**Table of defect formation energy and maximum gap near the Fermi level: point defects in crystals that contain phosphorus**

For 18 point defects in crystals that contain phosphorus, the defect formation energy and maximum gap near the Fermi level below were computed with PBEsol using the unnamed plane-wave code.

```
crystal        crystal structure                                                                        defect  defect formation energy (eV)  max. gap near the Fermi level (eV)
AlGa5As3P3                    Pm                                              F interstitial, cell of 25 atoms                         -2.04                                 1.1
Ga6AsP5                     P3m1                                              O interstitial, cell of 37 atoms                         -1.24                                 0.8
Al2InAs2P                   P3m1                    P-on-As antisite (next to 3 Al and 1 In), cell of 54 atoms                         -0.14                                 1.4
GaIn2P3                     P3m1                             In-on-Ga antisite (site 2 of 2), cell of 36 atoms                          0.19                                 0.6
Ti3Ag2P6TeO24                 R3                                             Ti interstitial, cell of 37 atoms                          0.20                                 2.1
Ga3In2P3S3                  Pmm2                                     S vacancy (2-fold site), cell of 32 atoms                          1.10                                 0.8
HgP4                      P2_1/c                                                  Hg vacancy, cell of 39 atoms                          1.35                                 0.6
Al2InP3                     P3m1  P-on-In antisite, −2.4% biaxial strain in the (0001) plane, cell of 24 atoms                          1.40                                 0.5
AlP                     wurtzite                                            P-on-Al antisite, cell of 48 atoms                          1.65                                 0.9
Al2GaAs2P                     Cm                                             Cu interstitial, cell of 37 atoms                          1.77                                 1.2
Ga3As2P                     Imm2                    As-on-Ga antisite (next to 2 As and 2 P), cell of 30 atoms                          2.16                                 0.6
Ba2MgP2                     Ibam                                                  Mg vacancy, cell of 29 atoms                          2.67                                 0.7
Cu2WP2Cl2                      –                                           Cl vacancy, sheet, cell of 27 atoms                          3.00                                 0.6
Al6Sb3AsP2                  Pmm2                                    Al vacancy (site 6 of 6), cell of 47 atoms                          3.02                                 0.3
B6PN5                       P31m                                              O interstitial, cell of 37 atoms                          3.33                                 2.3
GaInAsP                     Pmm2                                    Ga vacancy (site 2 of 3), cell of 23 atoms                          3.80                                 0.3
Al2In3P5                    Imm2                                                  Al vacancy, cell of 29 atoms                          4.85                                 1.1
AlPO4                        I-4     Al-on-P antisite, −1% biaxial strain in the (001) plane, cell of 30 atoms                          4.87                                 5.2
```

The defect formation energy does not follow the maximum gap near the Fermi level in any clear way here. The highest defect formation energy belongs to the Al-on-P antisite in AlPO4 (4.87 eV), the lowest to the F interstitial in AlGa5As3P3 (-2.04 eV).

Defect energies are for neutral defects, with atoms exchanged with the pure elements.